The distance to the site's neighbours, maximum gap near the Fermi level and change in volume per atom of 13 point defects in crystals that contain aluminium were calculated with PBEsol in Quantum ESPRESSO and are gathered in the table that follows.

<table>
<tr><th>crystal</th><th>crystal structure</th><th>defect</th><th>mean distance to neighbours (Å)</th><th>max. gap near the Fermi level (eV)</th><th>change in volume (%)</th></tr>
<tr><td>Sc4AlInN6</td><td>Cm</td><td>12.5% Cd</td><td>2.332</td><td>1.3</td><td>1.38</td></tr>
<tr><td>Ga3AlN4</td><td>Pm</td><td>Cd-doped, cell of 32 atoms</td><td>2.173</td><td>2.1</td><td>2.13</td></tr>
<tr><td>Sr2TaAlO6</td><td>Fm-3m</td><td>8.33% S</td><td>2.367</td><td>2.7</td><td>8.49</td></tr>
<tr><td>AlGaInAs3</td><td>Pmm2</td><td>12.5% Zn</td><td>2.441</td><td>0.4</td><td>-0.22</td></tr>
<tr><td>Rb2Al2As2O7</td><td>Imm2</td><td>14.3% N</td><td>1.849</td><td>2.6</td><td>2.27</td></tr>
<tr><td>AlN</td><td>zinc blende</td><td>P-doped, cell of 54 atoms</td><td>2.175</td><td>2.1</td><td>2.79</td></tr>
<tr><td>ScAlO3</td><td>R3c</td><td>In-doped, cell of 40 atoms</td><td>2.122</td><td>4.7</td><td>3.76</td></tr>
<tr><td>AlGaPN</td><td>P3m1</td><td>25% Pb</td><td>2.469</td><td>0.8</td><td>7.14</td></tr>
<tr><td>ScAl3N4</td><td>P3m1</td><td>Pb-doped, cell of 32 atoms</td><td>2.253</td><td>1.7</td><td>4.01</td></tr>
<tr><td>AlInS3</td><td>R32</td><td>Zn-doped, cell of 30 atoms</td><td>2.534</td><td>1.4</td><td>0.47</td></tr>
<tr><td>AlBN2</td><td>Pmc2_1</td><td>12.5% Hg</td><td>2.134</td><td>3.2</td><td>2.94</td></tr>
<tr><td>LaAlO3</td><td>Cmcm</td><td>Zn-doped, cell of 30 atoms</td><td>1.906</td><td>3.9</td><td>0.28</td></tr>
<tr><td>AlGa5N6</td><td>Cm</td><td>P-doped, cell of 36 atoms</td><td>2.211</td><td>1.7</td><td>3.68</td></tr>
</table>

Sorting the table by maximum gap near the Fermi level shows the distance to the site's neighbours changing in the opposite direction in most cases, if not in all. Compare Sr2TaAlO6 with 8.33% S with P-doped AlGa5N6. The former has the larger maximum gap near the Fermi level, 2.7 eV against 1.7 eV, but its distance to the site's neighbours is larger, 2.367 Å against 2.211 Å. A mean maximum gap near the Fermi level of 3.5 eV is found for the 4 crystals that contain oxygen, compared with 1.6 eV for all other entries.